### The elastic constant C12 and band gap of crystals that contain scandium

Calculations with PBEsol in VASP give the elastic constant C12 and band gap of the 8 crystals that contain scandium listed in the table below.

| crystal | C12 (GPa) | band gap (eV) |
|---|---|---|
| Cs2NaScF6 (Fm-3m) | 27.8 | 6.998 |
| ScAl2InS6 (R3) | 69.8 | 1.894 |
| YScN2 (P-4m2) | 82.8 | 1.726 |
| ScAlP2 (P-4m2) | 39.6 | 0.904 |
| Sc3Al3InN7 (I4mm) | 62.5 | 0.176 |
| Sc3InO (Pm-3m) | 63.6 | 0.000 |
| ScAuTe2 (R-3m) | 21.5 | 0.000 |
| ScAlAg2 (Heusler) | 98.9 | 0.000 |

If one sorts the table by elastic constant C12, the band gap shows no clear pattern along the list.